### Point defects in crystals that contain phosphorus: maximum shift of a host atom and gap between filled and empty levels

We calculated the maximum shift of a host atom and gap between filled and empty levels of 8 point defects in crystals that contain phosphorus with PBE+D3(BJ), using GPAW. The results are given in the table.

```
crystal      crystal structure                                             defect  max. shift of a host atom (Å)  gap between filled and empty levels (eV)
Ga3As2P                   P3m1                  Ga interstitial, cell of 25 atoms                          2.366                                       0.0
Al2AsP                   P-4m2                 P-on-As antisite, cell of 32 atoms                          0.064                                       1.3
Pd3P2S8                  P-3m1                 S-on-Pd antisite, cell of 26 atoms                          0.090                                       1.4
GaAlP2                     R3m                Ga-on-Al antisite, cell of 28 atoms                          0.017                                       1.6
GaP                zinc blende                        P vacancy, cell of 31 atoms                          0.227                                       0.0
Li2Mo6P3Cl3                 Pm  Cl-on-Mo antisite (site 2 of 6), cell of 28 atoms                          0.508                                       0.0
ZnPS3                     C2/m                   P interstitial, cell of 31 atoms                          1.608                                       0.0
WMoP2Cl2                  P3m1                        W vacancy, cell of 23 atoms                          0.210                                       0.2
```

The gap between filled and empty levels tends to be smaller in crystals whose maximum shift of a host atom is larger. For the S-on-Pd antisite in Pd3P2S8 and the P-on-As antisite in Al2AsP the order is not as expected. The S-on-Pd antisite in Pd3P2S8 has a larger maximum shift of a host atom (0.090 Å against 0.064 Å) and a larger gap between filled and empty levels (1.4 eV against 1.3 eV).